## Films that contain oxygen: surface energy and mean nearest-neighbour distance

Below are r2SCAN+D4 results for 9 films that contain oxygen. The calculations were run in the unnamed code and give the surface energy and mean nearest-neighbour distance of each crystal.

```
crystal          crystal structure    film  surface energy (J/m²)  mean nearest-neighbour distance (Å)
SiO2(101)                 P4_12_12   4.1 Å                  0.688                                1.625
Li3Al2GaO6(010)               C2/m   8.5 Å                  2.362                                1.879
LaAlO3(11-20)                 R-3c   8.0 Å                  1.677                                1.958
KAg2AsO4(100)                I-42m  11.8 Å                  0.512                                1.964
MgZn4O5(100)                  C2/m   8.7 Å                  2.476                                1.974
Ba2Cu2O3(100)                 C2/m  19.4 Å                  0.622                                1.981
SrZnO2(010)                   Pnma   5.0 Å                  1.684                                2.001
In2O3(0001)                   R-3c   7.3 Å                  1.444                                2.060
Sr3SiO(001)                   Pnma  10.6 Å                  0.692                                2.633
```

The surface energy of MgZn4O5(100) is the highest in this set, at 2.476 J/m². At the other end, KAg2AsO4(100) has a surface energy of 0.512 J/m². Knowing the mean nearest-neighbour distance of a crystal in this table does not help predict its surface energy. LaAlO3(11-20) and Ba2Cu2O3(100) are almost equal in mean nearest-neighbour distance. They are far apart in surface energy: 1.677 J/m² against 0.622 J/m². Their values of mean nearest-neighbour distance are 1.958 Å and 1.981 Å.